The densities of states near the Fermi level shown below were computed for 12 crystals that contain tin using PBE in FLEUR MaX-R8.1. The mean atomic mass simply reflects the formula of each crystal and is not a calculated result.

```json
[
  {"crystal": "V3Sn (P6_3/mmc)", "DOS within 0.2 eV of the Fermi level (states/eV per atom)": 1.33, "mean atomic mass (u)": 68},
  {"crystal": "NiSn (CsCl type)", "DOS within 0.2 eV of the Fermi level (states/eV per atom)": 0.60, "mean atomic mass (u)": 89},
  {"crystal": "Ni3Cu3Sn2 (Pmm2)", "DOS within 0.2 eV of the Fermi level (states/eV per atom)": 0.55, "mean atomic mass (u)": 76},
  {"crystal": "In3Sn2 (C2/m)", "DOS within 0.2 eV of the Fermi level (states/eV per atom)": 0.48, "mean atomic mass (u)": 116},
  {"crystal": "MgRh2Sn (Heusler)", "DOS within 0.2 eV of the Fermi level (states/eV per atom)": 0.46, "mean atomic mass (u)": 87},
  {"crystal": "Ni3AuSn2 (P-3m1)", "DOS within 0.2 eV of the Fermi level (states/eV per atom)": 0.44, "mean atomic mass (u)": 102},
  {"crystal": "Hg2Sn (antifluorite)", "DOS within 0.2 eV of the Fermi level (states/eV per atom)": 0.41, "mean atomic mass (u)": 173},
  {"crystal": "Mg3Sn (Cu3Au type)", "DOS within 0.2 eV of the Fermi level (states/eV per atom)": 0.41, "mean atomic mass (u)": 48},
  {"crystal": "PtSn4 (Ccce)", "DOS within 0.2 eV of the Fermi level (states/eV per atom)": 0.34, "mean atomic mass (u)": 134},
  {"crystal": "Cu6SnSb (P4/mmm)", "DOS within 0.2 eV of the Fermi level (states/eV per atom)": 0.29, "mean atomic mass (u)": 78},
  {"crystal": "Cu6SnSb (Pmm2)", "DOS within 0.2 eV of the Fermi level (states/eV per atom)": 0.22, "mean atomic mass (u)": 78},
  {"crystal": "Si3Ge4Sn (P3m1)", "DOS within 0.2 eV of the Fermi level (states/eV per atom)": 0.09, "mean atomic mass (u)": 62}
]
```

Of all entries, V3Sn shows the highest density of states near the Fermi level and Si3Ge4Sn the lowest. Within this table, the density of states near the Fermi level and the mean atomic mass show no clear relation to each other.